Density and mean nearest-neighbour distance of crystals of space group R3 that contain oxygen

The table lists the density and mean nearest-neighbour distance of 17 crystals of space group R3 that contain oxygen, calculated with PBE in VASP 6.6.1.

| crystal | density (g/cm³) | mean nearest-neighbour distance (Å) |
|---|---|---|
| LuTaPb2O6 | 9.15 | 2.119 |
| InFeBi2O6 | 8.10 | 2.107 |
| MgCdPb2O6 | 7.90 | 2.159 |
| La2LuAlO6 | 6.74 | 2.083 |
| GaInO3 | 6.65 | 2.026 |
| KLiTa2O6 | 6.49 | 2.024 |
| AlGa4In3O12 | 6.33 | 1.980 |
| YGaIn2O6 | 6.27 | 2.088 |
| MgZnSn2O6 | 5.95 | 2.060 |
| MgZn4CdO6 | 5.24 | 2.011 |
| TiCr3O6 | 4.99 | 1.973 |
| Mg2TiSnO6 | 4.65 | 1.990 |
| MgTi2GeO6 | 4.25 | 1.944 |
| MgTi2MnO6 | 4.20 | 1.926 |
| Mg2TiSiO6 | 3.76 | 1.872 |
| CdFeCoSb2P6O24 | 3.76 | 1.615 |
| NaH6SeO6F | 2.71 | 1.192 |

Of all entries, the mean nearest-neighbour distance of MgCdPb2O6 was largest (2.159 Å), and that of NaH6SeO6F was smallest (1.192 Å). As a tendency, the density was higher for crystals with a larger mean nearest-neighbour distance. YGaIn2O6 and GaInO3 did not follow this tendency. YGaIn2O6 had the larger mean nearest-neighbour distance of the two (2.088 Å against 2.026 Å), but its density of 6.27 g/cm³ was lower than the 6.65 g/cm³ of GaInO3. The mean nearest-neighbour distance of LuTaPb2O6 (2.119 Å) was close to that of YGaIn2O6 (2.088 Å). Their density, however, was clearly different, at 9.15 g/cm³ and 6.27 g/cm³.